### Mean nearest-neighbour distance, band gap and surface energy for films that contain oxygen: calculated values

For 9 films that contain oxygen, we calculated mean nearest-neighbour distance, band gap and surface energy with r2SCAN as implemented in VASP, and the results are collected below.

| crystal | crystal structure | film | mean nearest-neighbour distance (Å) | band gap (eV) | surface energy (J/m²) |
|---|---|---|---|---|---|
| MgSb2O6(100) | P4_2/mnm | 7.0 Å | 1.9473 | 2.333 | 1.510 |
| SiO2(0001) | P3_221 | 5.5 Å | 1.5667 | 4.219 | 2.581 |
| PtO(101) | P4_2/mmc | 8.0 Å | 2.0103 | 0.000 | 1.132 |
| LaCuO2(11-20) | R-3m | 7.7 Å | 1.9212 | 2.351 | 0.811 |
| InGaZnO4(11-20) | R3m | 6.6 Å | 1.9374 | 2.098 | 1.222 |
| Cu2O(111) | Pn-3m | 4.9 Å | 1.8305 | 0.948 | 0.967 |
| HfWO4(010) | Cmmm | 6.9 Å | 1.9561 | 0.000 | 0.991 |
| MgZnCdO3(100) | P2_1/m | 16.4 Å | 2.1030 | 0.000 | 2.018 |
| NbVO5(010) | Cm | 5.6 Å | 1.7405 | 2.017 | 0.601 |

If you compare crystals two at a time, the one with the larger band gap mostly has the smaller mean nearest-neighbour distance. The tendency does not hold for MgSb2O6(100) compared with Cu2O(111). Although the band gap of MgSb2O6(100) is larger, at 2.333 eV against 0.948 eV, its mean nearest-neighbour distance of 1.9473 Å is larger than the 1.8305 Å of Cu2O(111). A further counterexample: LaCuO2(11-20) has a larger band gap than NbVO5(010), 2.351 eV compared with 2.017 eV, and still its mean nearest-neighbour distance (1.9212 Å) is larger than that of NbVO5(010) (1.7405 Å).